### Crystals that contain silicon and their calculated elastic constant C44, elastic constant C33 and density

Collected here are the elastic constant C44, elastic constant C33 and density of 11 crystals that contain silicon. None of the values is taken from experiment, since each was obtained in a SevenNet-0+D3(BJ) calculation with SevenNet.

```
crystal            C44 (GPa)  C33 (GPa)  density (g/cm³)
Ru4SiGe3 (R3)           32.7     240.96             9.87
ZnCdSiGeO6 (R3)         26.8     211.43             6.01
Zn2SiSnO6 (R3)          19.3     221.71             5.98
LaTaSi2O8 (I-4m2)       49.7     389.92             5.88
Y4HfSi3O14 (R-3m)      121.5     295.69             5.83
Mg2HfSiO6 (R3)          77.6     217.63             5.80
YNbSi2O8 (I-4)          66.9     254.49             5.02
Mg2ZrSiO6 (R3)          77.7     185.92             4.36
Mg2SiGeO6 (R3)          83.1     298.06             4.35
TiSiO4 (I4_1md)        144.3     580.76             4.24
Mg2TiSiO6 (R3)          79.2     281.15             3.84
```

A general tendency emerges from the data, in that a lower elastic constant C44 is usually found in crystals with a higher density. An exception to the trend appears when Y4HfSi3O14 is compared with Mg2ZrSiO6. The density of Y4HfSi3O14, 5.83 g/cm³, is higher than that of Mg2ZrSiO6, 4.36 g/cm³, and still its elastic constant C44 is higher, 121.5 GPa against 77.7 GPa.

A second departure from this tendency appears for Ru4SiGe3 and Zn2SiSnO6: although Ru4SiGe3 has the higher density (9.87 g/cm³ against 5.98 g/cm³), its elastic constant C44 of 32.7 GPa is higher than the 19.3 GPa found for Zn2SiSnO6. Averaged over the 3 crystals that contain germanium, the density comes to 6.74 g/cm³, compared with 5.12 g/cm³ for the others. With density values of 5.88 g/cm³ and 5.83 g/cm³, LaTaSi2O8 and Y4HfSi3O14 are nearly equal in this respect, while their elastic constant C44 values, 49.7 GPa and 121.5 GPa, are clearly apart.